### Crystals of four elements compared by maximum atomic spin moment, volume per atom and formation energy

The table lists the maximum atomic spin moment, volume per atom and formation energy of 14 crystals of four elements, calculated with PBE+U in VASP 6.6.1. The mean atomic mass is not a calculated result. It follows from the chemical formula.

\begin{tabular}{lrrrr}
\hline
crystal & max. spin moment of an atom (μB) & volume per atom (Å³) & formation energy (eV/atom) & mean atomic mass (u) \\
\hline
SrEuSiS4 (P2\_1/m) & 6.73 & 24.83 & -1.851 & 56.56 \\
Rb2V4CrO13 (C2) & 2.03 & 18.05 & -2.297 & 31.73 \\
Ba2Al2FeO6 (C2/m) & 3.76 & 15.13 & -2.742 & 43.68 \\
Rb2LiFeF6 (R-3m) & 4.42 & 15.10 & -2.981 & 34.77 \\
MnNiW2O8 (C2/m) & 4.61 & 14.46 & -1.976 & 50.78 \\
Ba3Ta2MnO9 (P-3m1) & 4.60 & 14.40 & -3.308 & 64.85 \\
BaY2MnO5 (I4/mcm) & 4.44 & 14.27 & -3.254 & 50.01 \\
Sr3VCrO6 (C2/c) & 2.87 & 13.62 & -2.873 & 41.98 \\
FeCu4As2O10 (P-1) & 4.23 & 12.06 & -1.284 & 36.46 \\
NaLiCo2O3 (P2\_12\_12\_1) & 2.59 & 11.77 & -1.514 & 27.97 \\
Li4Fe5Sb3O16 (P1) & 4.30 & 11.41 & -1.916 & 33.15 \\
KAl8Co3O17 (R3m) & 0.00 & 10.91 & -2.810 & 24.27 \\
Li4V5Cr3O16 (Cm) & 2.94 & 10.28 & -2.456 & 24.80 \\
Li4Mn3O6F (C2/m) & 3.89 & 9.32 & -2.275 & 21.97 \\
\hline
\end{tabular}

The largest maximum atomic spin moment belongs to SrEuSiS4 with 6.73 μB, the smallest maximum atomic spin moment to KAl8Co3O17 with 0.00 μB. Maximum atomic spin moment and mean atomic mass mostly change together, with larger maximum atomic spin moments going along with higher mean atomic masses. Li4Mn3O6F and Rb2V4CrO13 go against this. Li4Mn3O6F has the larger maximum atomic spin moment (3.89 μB against 2.03 μB), yet its mean atomic mass, 21.97 u, is lower than that of Rb2V4CrO13, 31.73 u.

Some of these crystals exist only on paper. Calculations like these cannot tell whether each of them can be made.